Calculations with PBEsol in VASP supplied the effective electron mass, volume per atom and minimum direct gap for the 12 crystals of space group P4/mmm listed here. The column for mean atomic mass stands apart from the others, since it is obtained from the formula alone.

| crystal | electron mass (mₑ) | volume per atom (Å³) | minimum direct gap (eV) | mean atomic mass (u) |
|---|---|---|---|---|
| CsRbBa2Cl6 | 0.48 | 41.952 | 4.5 | 71 |
| Cs2LiInBr6 | 0.39 | 32.839 | 0.6 | 87 |
| LaH2F | 0.92 | 24.318 | 2.1 | 40 |
| Ba2LiScO4 | 0.51 | 16.884 | 1.9 | 49 |
| NaZr2BiO6 | 0.41 | 13.757 | 2.4 | 51 |
| BaSr2Sn3O9 | 0.19 | 13.623 | 1.9 | 54 |
| KYHf2O6 | 0.50 | 13.255 | 3.3 | 58 |
| K3TaNb2O9 | 0.39 | 12.680 | 2.0 | 42 |
| Mg2ScNbO6 | 0.30 | 12.426 | 1.7 | 28 |
| BaZrGa2O6 | 0.61 | 11.246 | 2.2 | 46 |
| Mg6ZnCdO8 | 0.27 | 10.031 | 3.2 | 28 |
| ScAlN2 | 0.20 | 9.948 | 0.6 | 25 |

A higher mean atomic mass usually goes along with a larger volume per atom, although the pattern is not strict. One departure from the rule concerns KYHf2O6 and LaH2F. Although KYHf2O6 has the higher mean atomic mass (58 u, compared with 40 u), its volume per atom of 13.255 Å³ is smaller than the 24.318 Å³ of LaH2F. A further departure from the trend concerns BaSr2Sn3O9 and Ba2LiScO4. Although the mean atomic mass of BaSr2Sn3O9 is higher, at 54 u compared with 49 u, its volume per atom is smaller, with 13.623 Å³ against 16.884 Å³ for Ba2LiScO4. Separating out the 8 crystals that contain oxygen gives an average volume per atom of 12.988 Å³ for this group and 27.264 Å³ for all others.